## Results for crystals of space group P6/mmm that contain silver: density and volume per atom

Listed below are the density and volume per atom of 11 crystals of space group P6/mmm that contain silver, as calculated with PBE using VASP 6.6.1. The column for the mean atomic mass contains no calculated results, since this quantity is determined by the formula.

```json
[
  {"crystal": "InAg2I3", "mean atomic mass (u)": 119, "density (g/cm³)": 3.43, "volume per atom (Å³)": 57.42},
  {"crystal": "Ag3Cl2", "mean atomic mass (u)": 79, "density (g/cm³)": 3.54, "volume per atom (Å³)": 37.05},
  {"crystal": "GaAg3S2", "mean atomic mass (u)": 76, "density (g/cm³)": 3.90, "volume per atom (Å³)": 32.45},
  {"crystal": "Zr4Ag", "mean atomic mass (u)": 95, "density (g/cm³)": 5.08, "volume per atom (Å³)": 30.88},
  {"crystal": "Ag2SiAs2", "mean atomic mass (u)": 79, "density (g/cm³)": 4.47, "volume per atom (Å³)": 29.22},
  {"crystal": "K2In2Ag3", "mean atomic mass (u)": 90, "density (g/cm³)": 5.75, "volume per atom (Å³)": 26.05},
  {"crystal": "TaAgS2", "mean atomic mass (u)": 88, "density (g/cm³)": 6.07, "volume per atom (Å³)": 24.14},
  {"crystal": "Ag2Sb", "mean atomic mass (u)": 112, "density (g/cm³)": 8.70, "volume per atom (Å³)": 21.48},
  {"crystal": "InAg2", "mean atomic mass (u)": 110, "density (g/cm³)": 9.03, "volume per atom (Å³)": 20.27},
  {"crystal": "AgW", "mean atomic mass (u)": 146, "density (g/cm³)": 12.56, "volume per atom (Å³)": 19.28},
  {"crystal": "AgB2", "mean atomic mass (u)": 43, "density (g/cm³)": 6.71, "volume per atom (Å³)": 10.69}
]
```

- The volume per atom ranges from 10.69 Å³ for AgB2 to 57.42 Å³ for InAg2I3.
- Where the volume per atom is larger, the density is mostly lower.
- Counter to this tendency, the density of InAg2 (9.03 g/cm³) is higher than that of AgB2 (6.71 g/cm³), even though the volume per atom of InAg2 is larger (20.27 Å³ vs 10.69 Å³).
- Although InAg2 has the larger volume per atom, it is the denser of the two, because its atoms are heavier on average (110 u against 43 u for AgB2).